# Density of states near the Fermi level, maximum shift of a host atom and defect formation energy for a set of nitrogen interstitials

Using the unnamed code with r2SCAN, we obtained the density of states near the Fermi level, maximum shift of a host atom and defect formation energy of 10 nitrogen interstitials, listed below.

```
crystal,crystal structure,defect,DOS within 0.4 eV of the Fermi level (states/eV per atom),max. shift of a host atom (Å),defect formation energy (eV)
Ti7TaC4,R3m,"N interstitial, cell of 25 atoms",0.5,0.1,-4.258
TiNbC,P3m1,"N interstitial, cell of 28 atoms",0.6,0.2,-3.793
Y3Pd4,R-3,"N interstitial, cell of 29 atoms",0.4,0.2,-0.667
TiAl6Mo,C2/m,"N interstitial, cell of 25 atoms",0.3,0.1,0.168
In2Ni3S2,R-3m,"N interstitial, cell of 29 atoms",0.4,0.4,2.819
MoC,WC type,"N interstitial, cell of 37 atoms",0.2,0.6,3.375
CrMoCN,P-6m2,"N interstitial, cell of 33 atoms",0.4,0.5,3.522
NbMo2CN2,P3m1,"N interstitial, cell of 25 atoms",0.3,0.5,3.577
NiB,Cmcm,"N interstitial, cell of 25 atoms",0.3,0.6,4.387
NbB2,P6/mmm,"N interstitial, cell of 25 atoms",0.3,0.3,4.467
```

A similar defect formation energy does not mean a similar maximum shift of a host atom: the N interstitial in NiB and the N interstitial in NbB2 have 4.387 eV and 4.467 eV, but 0.6 Å and 0.3 Å. Crystals with a higher defect formation energy tend to have a larger maximum shift of a host atom as well. The trend does not hold for the N interstitial in NbB2 and the N interstitial in MoC. Although the N interstitial in NbB2 has the higher defect formation energy (4.467 eV versus 3.375 eV), its maximum shift of a host atom of 0.3 Å is smaller than the 0.6 Å of the N interstitial in MoC. The 3 crystals that contain titanium have a mean maximum shift of a host atom of 0.1 Å, compared with 0.4 Å for the rest.

Defect energies are for neutral defects, with atoms exchanged with the pure elements.